### Sheets that contain sulfur: band gap, ionisation energy and electron affinity

We use SIESTA with vdW-DF-cx to calculate the band gap, ionisation energy and electron affinity of 16 sheets that contain sulfur. The table shows the results. For the geometry, we rely on a prior relaxation with PBE+D3(BJ).

| crystal | form | band gap (eV) | ionisation energy (eV) | electron affinity (eV) |
|---|---|---|---|---|
| Ga3SeS2 | single layer | 2.3 | 6.01 | 3.7 |
| WS2 | single layer | 2.0 | 5.80 | 3.8 |
| W2MoS6 | single layer | 1.9 | 5.97 | 4.1 |
| WMoS4 | single layer | 1.8 | 5.99 | 4.2 |
| In2SeS | single layer | 1.8 | 6.11 | 4.3 |
| InS | turned 180°, S over In | 1.4 | 6.00 | 4.6 |
| SnS2 | 5 layers | 1.3 | 6.62 | 5.4 |
| Sn2SeS3 | 3 layers | 1.2 | 6.41 | 5.3 |
| HfS2 | single layer | 1.1 | 6.29 | 5.1 |
| ZrHf3S8 | 2 layers | 1.0 | 6.28 | 5.3 |
| Sn5Se3S7 | single layer | 1.0 | 6.22 | 5.3 |
| ZrHfS4 | 2 layers | 0.9 | 6.28 | 5.3 |
| MoSeS | 2 layers | 0.9 | 4.68 | 3.8 |
| Ti2Sn3S10 | single layer | 0.9 | 6.45 | 5.6 |
| MoTeS | 2 layers | 0.8 | 5.84 | 5.0 |
| Hf2TiSnS8 | single layer | 0.6 | 6.40 | 5.8 |

The band gap ranges from 0.6 eV for Hf2TiSnS8 up to 2.3 eV for Ga3SeS2. As a rule, the table shows a smaller band gap for crystals whose electron affinity is larger. Compared with MoSeS, SnS2 goes against the trend. It has a larger electron affinity, 5.4 eV instead of 3.8 eV, and still its band gap of 1.3 eV is larger than the 0.9 eV of MoSeS. The mean band gap is 1.9 eV for the 3 crystals that contain tungsten, compared with 1.2 eV for the rest of the table.